The table below lists the maximum gap near the Fermi level, change in volume per atom, distance to the site's neighbours and substitution energy of 12 aluminium-doped crystals that contain germanium. All values were calculated with PBEsol in GPAW.

```
crystal    crystal structure                      defect  max. gap near the Fermi level (eV)  change in volume (%)  mean distance to neighbours (Å)  substitution energy (eV)
Ge3N4                 P6_3/m  Al-doped, cell of 28 atoms                                2.05                  0.29                             1.85                    −1.042
Li2GePbS4              I-42m  Al-doped, cell of 32 atoms                                2.07                 −0.26                             2.25                    −0.457
CsGeBr3                  R3m  Al-doped, cell of 35 atoms                                1.38                 −2.24                             2.58                    −0.393
MgGeP2                 I-42d  Al-doped, cell of 32 atoms                                1.31                  0.13                             2.35                     0.082
SiGe3                     Cm  Al-doped, cell of 36 atoms                                0.31                  0.34                             2.45                     0.453
Si3Ge5                   R3m  Al-doped, cell of 32 atoms                                0.30                  0.70                             2.44                     0.455
Si3Ge2                  C2/m  Al-doped, cell of 30 atoms                                0.25                  0.68                             2.44                     0.457
BeGeP2                 I-42d  Al-doped, cell of 32 atoms                                0.80                  1.80                             2.33                     0.588
SiGe                   I-4m2  Al-doped, cell of 30 atoms                                0.35                  0.82                             2.45                     0.640
Si7Ge6C                   R3  Al-doped, cell of 28 atoms                                0.36                  0.64                             2.44                     0.721
Si3Ge                   C2/m  Al-doped, cell of 32 atoms                                0.35                  0.38                             2.44                     0.819
SiGeO4                  Cmmm  Al-doped, cell of 24 atoms                                2.96                  1.85                             1.89                     0.976
```

Looking down the table, one sees that the change in volume per atom mostly follows the substitution energy: crystals with a higher substitution energy usually have a larger change in volume per atom. Al-doped Si3Ge is an exception to this trend: its substitution energy is higher than that of Al-doped Si3Ge5 (0.819 eV against 0.455 eV), yet its change in volume per atom is smaller (0.38 % against 0.70 %). The change in volume per atom ranges from −2.24 % for Al-doped CsGeBr3 to 1.85 % for Al-doped SiGeO4. The energies listed are for neutral defects, where atoms are exchanged with the pure elements.